The values of density and mean nearest-neighbour distance in the table come from PBE calculations in the unnamed code on 12 crystals of space group Cmmm. The formula alone fixes the mean atomic mass, so the calculations do not affect it.

```
crystal     mean atomic mass (u)  density (g/cm³)  mean nearest-neighbour distance (Å)
Fe4Ni3Pt                    74.3           10.242                                2.522
Nb2Se5                      83.0            4.602                                2.516
Nb2S5                       49.4            3.305                                2.397
TaTeO                      108.2            9.545                                2.318
TaBiSe2O2                   96.6            7.815                                2.288
SrCa2Pd3O6                  48.6            5.955                                2.169
YGa3N4                      44.3            6.616                                2.147
ZrCr3N4                     37.9            6.393                                2.103
Nb2O5                       38.0            4.481                                1.943
InAsO4                      42.3            6.104                                1.905
Hf2SiGeO8                   48.8            7.460                                1.889
Re2SO9                      45.7            5.443                                1.860
```

At 2.522 Å, the mean nearest-neighbour distance of Fe4Ni3Pt exceeds that of every other crystal here, and at 1.860 Å, the mean nearest-neighbour distance of Re2SO9 falls below all the rest. Crystals with a larger mean nearest-neighbour distance mostly have a higher mean atomic mass as well. One exception involves ZrCr3N4 and Re2SO9. The mean nearest-neighbour distance of ZrCr3N4 is larger (2.103 Å against 1.860 Å), but its mean atomic mass is lower (37.9 u against 45.7 u). A similar exception appears for Fe4Ni3Pt and TaTeO: the mean nearest-neighbour distance of Fe4Ni3Pt is larger than that of TaTeO (2.522 Å against 2.318 Å), but the mean atomic mass of Fe4Ni3Pt is lower (74.3 u against 108.2 u). Replacing the element by the next one down its group, as in Nb2O5 1.943 Å, Nb2S5 2.397 Å, Nb2Se5 2.516 Å, increases the mean nearest-neighbour distance each time.